**Worked example: lattice parameter b and effective hole mass of crystals of space group C2**

The table below lists the calculated lattice parameter b and effective hole mass of 11 crystals of space group C2, obtained with r2SCAN+D3(BJ) in VASP. As for making these crystals, the calculations leave the question open. Some of them exist only on paper.

| crystal | b (Å) | hole mass (mₑ) |
|---|---|---|
| NaSbP2Se6 | 11.65 | 1.050 |
| AuSbP2Se6 | 11.63 | 0.809 |
| CuSbP2Se6 | 11.26 | 0.650 |
| Pt2SnSe4S2 | 11.05 | 0.689 |
| K2Hg3Pb2S8 | 8.41 | 0.943 |
| K2Hg3Sn2S8 | 8.37 | 0.888 |
| K2Hg3Ge2S8 | 8.22 | 0.792 |
| K2Hg3Si2S8 | 8.16 | 0.735 |
| BiSbTe2Se | 8.14 | 0.409 |
| TiZnAs2S8 | 8.04 | 1.010 |
| TiBr3Cl | 7.50 | 1.092 |

Reading down the column, TiBr3Cl has the largest effective hole mass, 1.092 mₑ, and BiSbTe2Se the smallest, 0.409 mₑ. No clear connection between lattice parameter b and effective hole mass can be read from these values. For K2Hg3Ge2S8 the lattice parameter b is 8.22 Å, for BiSbTe2Se it is 8.14 Å, nearly equal. Their effective hole mass, however, is 0.792 mₑ and 0.409 mₑ respectively. Among the crystals, 5 contain selenium. Their mean effective hole mass is 0.721 mₑ, while that of the others is 0.910 mₑ.